### Table of surface energy and band gap for films that contain oxygen

This table covers 8 films that contain oxygen. Its columns give the surface energy and band gap. The numbers come from PBEsol calculations run in Quantum ESPRESSO.

| crystal | crystal structure | film | surface energy (J/m²) | band gap (eV) |
|---|---|---|---|---|
| TiCrO4(100) | Cmmm | 6.4 Å | 0.6 | 0.000 |
| NiO(001) | rock salt | 6.1 Å | 0.6 | 0.000 |
| Ag2GeO3(100) | Pmmn | 7.6 Å | 0.7 | 0.000 |
| LiTiO2(001) | I4_1/amd | 4.2 Å | 0.9 | 0.000 |
| ZrCu2WO6(11-20) | R-3 | 7.8 Å | 1.0 | 0.998 |
| ZrTiO4(001) | C2/m | 19.4 Å | 1.2 | 3.000 |
| NbInO4(001) | P2/c | 10.3 Å | 1.3 | 2.700 |
| TaAlO4(100) | C2/m | 17.4 Å | 1.6 | 3.760 |

The band gap and the surface energy tend to move together. Where the band gap is larger, the surface energy is usually higher too. A few crystals may not follow this. Be careful with this trend. For ZrTiO4(001), the band gap is 3.000 eV and the surface energy is 1.2 J/m². For NbInO4(001), the band gap is 2.700 eV and the surface energy is 1.3 J/m². Here the larger band gap comes with a surface energy that is lower.